# Point defects in crystals that contain carbon and their calculated distance to the site's neighbours, density of states near the Fermi level and change in volume per atom

For 13 point defects in crystals that contain carbon, the table reports distance to the site's neighbours, density of states near the Fermi level and change in volume per atom as obtained from calculations with PBEsol. These calculations were carried out in VASP.

| crystal | crystal structure | defect | mean distance to neighbours (Å) | DOS within 0.4 eV of the Fermi level (states/eV per atom) | change in volume (%) |
|---|---|---|---|---|---|
| NbAlWC | P6_3mc | Cd-doped, cell of 32 atoms | 2.9653 | 0.42 | 1.21 |
| Zr2CN | Pm | 25% Cl | 2.5625 | 0.35 | 4.97 |
| ZrTa4C5 | I4/m | Ge-doped, cell of 30 atoms | 2.4438 | 0.32 | 3.64 |
| Ti2CN | P4/mmm | P-doped, cell of 32 atoms | 2.2776 | 0.33 | 3.32 |
| Zr2CS | P6_3/mmc | Hf-doped, cell of 32 atoms | 2.2774 | 0.22 | -0.24 |
| HfC | rock salt | 25% W | 2.2623 | 0.29 | -5.15 |
| TaC | NiAs type | Mo-doped, cell of 36 atoms | 2.2608 | 0.44 | -0.59 |
| Ta3Nb2C5 | C2/m | 16.7% Hf | 2.2508 | 0.33 | 0.94 |
| WMoC2 | Pmm2 | 25% B | 2.2105 | 0.35 | 2.14 |
| NbSiC2 | Pm | 20% Ta | 2.1345 | 0.32 | -0.07 |
| MgNi3C | Pm-3m | S-doped, cell of 40 atoms | 2.0948 | 0.59 | 2.88 |
| TaSiC2 | P6_3mc | 6.25% N | 1.9928 | 0.39 | -0.56 |
| Si3GeC2 | Cm | P-doped, cell of 24 atoms | 1.8571 | 0.18 | -0.29 |

The change in volume per atom and the density of states near the Fermi level do not appear to be related in any clear way in these data. Across the table, the density of states near the Fermi level is highest for S-doped MgNi3C and lowest for P-doped Si3GeC2. The two values are 0.59 states/eV per atom and 0.18 states/eV per atom.